**Calculated band gaps, crystals of space group C2/c that contain fluorine**

For 6 crystals of space group C2/c that contain fluorine, the band gaps were calculated with HSE06@PBE in GPAW 26.7.0 and collected in the table below. All crystal structures came from an earlier relaxation with PBEsol. No calculation was needed for the mean atomic mass, which followed from the formula.

| crystal | band gap (eV) | mean atomic mass (u) |
|---|---|---|
| Na3ClF2 | 6.44 | 23.74 |
| RbReN2F2 | 2.10 | 56.28 |
| CsReN2F2 | 2.00 | 64.19 |
| K2HfF6 | 9.12 | 41.19 |
| AlTlF4 | 5.37 | 51.23 |
| RbLiF2 | 8.65 | 32.60 |

The band gap ranged from 2.00 eV for CsReN2F2 to 9.12 eV for K2HfF6. In most pairs of crystals, the one with the larger band gap had the lower mean atomic mass. K2HfF6 and Na3ClF2 did not fit this. The band gap of K2HfF6 was larger (9.12 eV against 6.44 eV), but its mean atomic mass, 41.19 u, was higher than the 23.74 u of Na3ClF2.